Films that contain rhodium: calculated work function and maximum atomic spin moment

We calculated the work function and maximum atomic spin moment of 8 films that contain rhodium with PBE in VASP 6.6.1. The results are collected in the table.

```
crystal,crystal structure,film,work function (eV),max. spin moment of an atom (μB)
Zr2Fe3Rh5(110),–,"11 Å, Zr at the surface",3.908,3.1
Mg2Fe3Rh5(110),–,"11 Å, Mg at the surface",4.176,3.2
Co2Rh(11-20),CdI2 type,3.9 Å,4.397,2.0
CoRh(11-20),R-3m,6.6 Å,4.447,2.0
Co3Ag2Rh(11-20),–,"8 Å, Rh at the surface",4.464,2.0
CuRh(11-20),WC type,8.0 Å,4.465,0.0
Co4Rh(10-10),–,"11 Å, Rh at the surface",4.851,1.8
Co5Rh2(0001),–,"14 Å, Rh at the surface",5.214,1.8
```

As a tendency, the maximum atomic spin moment is smaller for the crystals with a larger work function. Co5Rh2(0001) and CuRh(11-20) run against this tendency. The work function is 5.214 eV for Co5Rh2(0001) and 4.465 eV for CuRh(11-20), but the maximum atomic spin moment of Co5Rh2(0001), 1.8 μB, is larger than that of CuRh(11-20), 0.0 μB. A similar work function does not imply a similar maximum atomic spin moment: CoRh(11-20) and CuRh(11-20) have 4.447 eV and 4.465 eV in the first, but 2.0 μB and 0.0 μB in the second.